The table below has 6 sheets that contain molybdenum in it. The columns are ionisation energy and minimum direct gap. None of it is measured. It all comes from PBEsol runs in Quantum ESPRESSO. Structures first, then these numbers. The structures were relaxed with PBE.

```
crystal   ionisation energy (eV)  minimum direct gap (eV)
ReMoS4                       4.7                      0.6
WMoS4                        5.9                      1.7
WMoTe4                       4.9                      1.1
WMoSe4                       5.3                      1.5
MoSe2                        5.4                      1.4
WMoSe2S2                     5.5                      1.6
```

Which crystal has the largest minimum direct gap? That's WMoS4, at 1.7 eV. The smallest belongs to ReMoS4, at 0.6 eV. Now compare the ionisation energy with the minimum direct gap. A higher ionisation energy mostly comes with a larger minimum direct gap. The trend isn't perfect. Compare MoSe2 with WMoSe4. Ionisation energy: 5.4 eV and 5.3 eV. Minimum direct gap: 1.4 eV and 1.5 eV. So MoSe2 has the higher ionisation energy, but its minimum direct gap is smaller. Split the table. The 3 crystals that contain selenium have a mean minimum direct gap of 1.5 eV. The others have 1.1 eV.